**Calculated electron affinity, band gap and ionisation energy for films with (100) faces that contain nitrogen**

Below are the electron affinity, band gap and ionisation energy of 6 films with (100) faces that contain nitrogen. None of these values is measured: each was calculated with LAK, using VASP. The geometries come from an earlier relaxation with PBE.

```
crystal         crystal structure    film  electron affinity (eV)  band gap (eV)  ionisation energy (eV)
InAlN2(100)                Pna2_1  14.4 Å                     4.1            1.4                    5.44
Al3PN2(100)                  Imm2  10.0 Å                     3.3            2.4                    5.73
MgGeN2(100)                Pna2_1  13.9 Å                     3.3            1.8                    5.06
AlB2N3(100)                  Imm2   6.8 Å                     3.0            2.8                    5.78
MgSiN2(100)                Pna2_1  13.3 Å                     2.4            2.6                    4.98
Y2Si3N4O3(100)            P-42_1m   3.8 Å                     2.3            3.0                    5.28
```

- Y2Si3N4O3(100) has the largest band gap in the table, at 3.0 eV, whereas the smallest band gap belongs to InAlN2(100), at 1.4 eV.
- There is a general tendency for the band gap to fall as the electron affinity rises: a larger electron affinity mostly goes with a smaller band gap.
- Compare AlB2N3(100) with MgSiN2(100): AlB2N3(100) has the larger electron affinity (3.0 eV against 2.4 eV) but the larger band gap (2.8 eV against 2.6 eV).